Table of density of states near the Fermi level and change in volume per atom for point defects in crystals that contain tungsten

For 9 point defects in crystals that contain tungsten we give the density of states near the Fermi level and change in volume per atom. All values were computed with LDA using VASP 6.6.1.

| crystal | crystal structure | defect | DOS within 0.4 eV of the Fermi level (states/eV per atom) | change in volume (%) |
|---|---|---|---|---|
| WSi2 | I4/mmm | 25% Cr | 0.644 | 0.5 |
| Nb2W2Mo | I4/mmm | 25% Hf | 0.622 | 1.2 |
| AlW3C2 | P6_3/mmc | 25% Ga | 0.607 | -0.2 |
| WMoN2 | P3m1 | 25% O | 0.514 | 1.5 |
| WMo3N4 | P3m1 | 12.5% O | 0.458 | 1.1 |
| TiWN | Cm | 16.7% Zr | 0.405 | 2.4 |
| TaWSe2S2 | P3m1 | Sb-doped, cell of 24 atoms | 0.354 | 2.2 |
| WMoC2 | P-3m1 | 11.1% In | 0.335 | 1.5 |
| WMoB4 | R3m | 6.25% C | 0.289 | -0.7 |

The change in volume per atom does not follow the density of states near the Fermi level in any evident way in these data.